The table lists the band gap and effective electron mass of 7 crystals with the cubic perovskite structure, calculated with r2SCAN in Quantum ESPRESSO 7.5. The crystal structures had been relaxed with PBEsol before these calculations. The mean atomic mass is not a calculated result but follows directly from the chemical formula.

| crystal | band gap (eV) | electron mass (mₑ) | mean atomic mass (u) |
|---|---|---|---|
| CsHgF3 | 1.1 | 0.35 | 78.10 |
| SrTiO3 | 2.4 | 0.59 | 36.70 |
| YAlO3 | 3.5 | 0.47 | 32.78 |
| CsCdF3 | 4.1 | 0.42 | 60.46 |
| KZnF3 | 4.9 | 0.46 | 32.29 |
| CsCaF3 | 8.1 | 0.45 | 46.00 |
| KMgF3 | 8.3 | 0.52 | 24.08 |

Of the crystals in the table, SrTiO3 has the largest effective electron mass (0.59 mₑ) and CsHgF3 the smallest effective electron mass (0.35 mₑ). Where the mean atomic mass is higher, the effective electron mass is usually smaller. SrTiO3 departs from this trend. Its mean atomic mass is higher than that of KZnF3 (36.70 u against 32.29 u), yet its effective electron mass is larger (0.59 mₑ against 0.46 mₑ). The 3 crystals that contain caesium have a mean effective electron mass of 0.41 mₑ, compared with 0.51 mₑ for the others.